This table gathers 7 single layers and gives the ionisation energy and electron affinity of each, as HSEsol predicts them in VASP. The structures come from an earlier relaxation with PBE.

| crystal | ionisation energy (eV) | electron affinity (eV) |
|---|---|---|
| ZrTiSn2S8 | 7.1 | 6.2 |
| ZrTiPt2S8 | 6.5 | 5.2 |
| MnPS3 | 6.3 | 4.5 |
| GeSnO2 | 6.1 | 2.3 |
| CuI | 5.8 | 2.4 |
| LaBiS2O | 5.7 | 4.4 |
| PbS | 4.7 | 2.8 |

The largest electron affinity belongs to ZrTiSn2S8 (6.2 eV) and the smallest to GeSnO2 (2.3 eV). Where the electron affinity is larger, the ionisation energy tends to be higher too. With an electron affinity of 4.4 eV, LaBiS2O outranks GeSnO2 at 2.3 eV. Its ionisation energy, however, comes out lower: 5.7 eV for LaBiS2O against 6.1 eV for GeSnO2.